Table of mean nearest-neighbour distance, formation energy, band gap and density for crystals of space group C2 that contain sulfur

This table collects calculated mean nearest-neighbour distance, formation energy, band gap and density for 13 crystals of space group C2 that contain sulfur. The method throughout is PBEsol, and the program is the unnamed code.

| crystal | mean nearest-neighbour distance (Å) | formation energy (eV/atom) | band gap (eV) | density (g/cm³) |
|---|---|---|---|---|
| Hg6TeS5 | 2.5629 | -0.179 | 0.00 | 7.7 |
| SnPbSeS | 2.8791 | -0.496 | 0.00 | 7.0 |
| Nb4P4Se3S | 2.4896 | -0.848 | 0.00 | 6.3 |
| Nb4P4SeS3 | 2.4606 | -0.916 | 0.00 | 5.8 |
| Zn2Cd4Te3S3 | 2.5074 | -0.496 | 0.57 | 5.4 |
| InCuSeS | 2.3778 | -0.400 | 0.00 | 5.4 |
| Zn5Te2S3 | 2.3861 | -0.622 | 1.48 | 5.0 |
| Sc2BiSbS4 | 2.5715 | -1.253 | 0.00 | 4.9 |
| Al2Ag2Se3S | 2.3739 | -0.619 | 1.27 | 4.8 |
| ZnCd2S3 | 2.4044 | -0.698 | 1.25 | 4.7 |
| AlGaCu2Se2S2 | 2.3044 | -0.622 | 0.86 | 4.7 |
| InPSe2S2 | 2.1861 | -0.314 | 1.62 | 4.0 |
| Mg3ZnSe2S2 | 2.4090 | -1.162 | 2.49 | 3.2 |

As a rule, crystals with a higher density have a smaller band gap, though the tendency is not strict. Compare Zn5Te2S3 with AlGaCu2Se2S2: the density of Zn5Te2S3 is higher (5.0 g/cm³ against 4.7 g/cm³), while its band gap is larger (1.48 eV against 0.86 eV). This runs against the tendency. Another case that does not follow the tendency involves Zn2Cd4Te3S3 and Sc2BiSbS4. With 5.4 g/cm³, the density of Zn2Cd4Te3S3 is higher than the 4.9 g/cm³ of Sc2BiSbS4, while the band gap of Zn2Cd4Te3S3 is larger, 0.57 eV against 0.00 eV.